Table of density and volume per atom for crystals that contain tantalum

Listed here are density and volume per atom for 9 crystals that contain tantalum. They were obtained from calculations with UPET 0.3.1 at the PET-OMat-S+D3(BJ) level. The mean atomic mass is not a calculated quantity. It follows directly from the chemical formula.

```
crystal           density (g/cm³)  volume per atom (Å³)  mean atomic mass (u)
TaVSe5 (Pm)                   5.4                  27.4                 89.54
TaCu3Se4 (P-43m)              6.6                  21.5                 85.93
Ba2TaBiO6 (C2/m)              7.9                  15.9                 76.06
TaBiCl8 (P2)                  3.8                  29.2                 67.35
YTaBr2Cl6 (P1)                3.6                  29.4                 64.24
TaSbCl8 (Cmmm)                3.6                  27.3                 58.63
NaTaN2 (R-3m)                 8.2                  11.8                 57.99
TaNbO5 (Pm)                   5.9                  14.1                 50.55
TaNb2AsO10 (P-4)              5.3                  13.5                 42.98
```

The 3 crystals that contain chlorine have a mean density of 3.7 g/cm³. For the others the mean is 6.5 g/cm³. The volume per atom and the density broadly move in opposite directions: a larger volume per atom usually comes with a lower density. TaCu3Se4 and TaNb2AsO10 do not follow this tendency. TaCu3Se4 has the larger volume per atom (21.5 Å³ against 13.5 Å³), but its density (6.6 g/cm³) is higher than that of TaNb2AsO10 (5.3 g/cm³). Density is mean atomic mass over volume per atom. For TaCu3Se4 the volume per atom is larger than for TaNb2AsO10, but the mean atomic mass is higher, 85.93 u against 42.98 u, and this makes TaCu3Se4 the denser crystal.